Crystals of space group Pm-3m: mean nearest-neighbour distance and density

Calculations with MACE-MPA-0 in MACE 0.3.16 gave the mean nearest-neighbour distance and density listed here. The table holds 11 crystals of space group Pm-3m. The mean atomic mass is not a calculated result. It follows from the formula.

```
crystal,mean atomic mass (u),mean nearest-neighbour distance (Å),density (g/cm³)
CoNi3Si8,38,2.327,4.794
Lu3GaN4,81,2.326,10.726
NiRu3Si8,49,2.405,5.486
Y3BiSe4,99,2.944,6.441
Ca3AsN,42,2.580,3.209
Sr3PbO4,67,2.611,6.228
Hf3SnO8,65,2.202,9.849
Sn3PbS4,86,2.949,5.600
Sn3PbTe4,134,3.222,6.663
Ti3AlN,37,2.235,4.359
Sn3PbSe4,110,3.048,6.447
```

- Sn3PbTe4 has the largest mean nearest-neighbour distance, at 3.222 Å. Hf3SnO8 has the smallest, at 2.202 Å.
- Mean atomic mass and mean nearest-neighbour distance tend to go together. Where the mean atomic mass is higher, the mean nearest-neighbour distance is usually larger too.
- Compare Lu3GaN4 with Ca3AsN. Lu3GaN4 has the higher mean atomic mass: 81 u against 42 u. Its mean nearest-neighbour distance is smaller, though: 2.326 Å against 2.580 Å.
- The mean nearest-neighbour distance rises down the group in Sn3PbS4 2.949 Å, Sn3PbSe4 3.048 Å, Sn3PbTe4 3.222 Å. There is no step where it falls.